We have now calculated the net spin moments per atom for 8 crystals of two elements, using vdW-DF2 in SIESTA, and the results are collected in the table. For the geometry, we relied on structures relaxed earlier with PBEsol. The mean atomic mass needs no calculation, since the formula fixes it.

| crystal | structure | net moment per atom (μB) | mean atomic mass (u) |
|---|---|---|---|
| Ru3Si | Fm-3m | 0.392 | 82.82 |
| MnTe | Cmc2_1 | 0.000 | 91.27 |
| CoRh | NiAs type | 1.159 | 80.92 |
| AlFe | CsCl type | 0.326 | 41.41 |
| Co2Ge | Pnma | 0.341 | 63.50 |
| MnPt7 | Cmmm | 0.557 | 177.56 |
| CoNi | WC type | 1.145 | 58.81 |
| Mn3Ga | Pm-3n | 0.317 | 58.63 |

We see no clear relation between the mean atomic mass and the net spin moment per atom in this table. The mean atomic mass barely separates CoNi from Mn3Ga, at 58.81 u and 58.63 u, while the net spin moment per atom does, at 1.145 μB and 0.317 μB. At the top end of the net spin moment per atom column is CoRh (1.159 μB), and at the bottom end is MnTe (0.000 μB).